The table below lists the Debye temperature and density of 9 crystals of four elements, calculated with PET-OMat-S in UPET.

| crystal | elastic Debye temperature (K) | density (g/cm³) |
|---|---|---|
| Ta2NbCN2 (P3m1) | 585.0 | 12.235 |
| Ti6NbCrC4 (P-6m2) | 479.8 | 5.275 |
| Ti6CoNi2W3 (Cmmm) | 323.3 | 9.493 |
| CsLu2AsC (P4mm) | 164.5 | 5.778 |
| GaIn2B2P5 (R3m) | 385.3 | 4.173 |
| NiCuAg2Sn2 (Immm) | 170.6 | 8.694 |
| CaCoPdP2 (I-4m2) | 434.8 | 5.699 |
| CoNiMo2Si8 (P2/m) | 502.9 | 5.125 |
| PtGe2Te2Se (Imm2) | 176.3 | 7.148 |

Comparing the Debye temperature with the density, there is no clear relation between them for this set of crystals. Of all the crystals here, Ta2NbCN2 has the highest Debye temperature (585.0 K), while CsLu2AsC has the lowest (164.5 K).